MACE 0.3.16 calculations with MACE-MPA-0 supplied the bulk modulus and lattice parameter a of the 6 crystals with the Heusler structure that contain rhodium tabulated below. The column of mean atomic masses is taken from the formulas and not from the calculations.

```
crystal  mean atomic mass (u)  bulk modulus (GPa)   a (Å)
Zn2RhRu                    84              149.51  6.0571
Al2RhRu                    64              212.32  6.0012
Al2CuRh                    55              165.87  5.9701
VCd2Rh                     95               98.53  6.5435
MnRh2Sn                    95              184.24  6.3019
Fe2CoRh                    68              215.81  5.8853
```

The bulk modulus and the lattice parameter a mostly move in opposite directions in this table. Compared with Al2CuRh, Al2RhRu has a higher bulk modulus, 212.32 GPa against 165.87 GPa. Even so, its lattice parameter a of 6.0012 Å is larger than that of Al2CuRh, 5.9701 Å. Between VCd2Rh, at 98.53 GPa, and Fe2CoRh, at 215.81 GPa, lie all other bulk moduli of the table.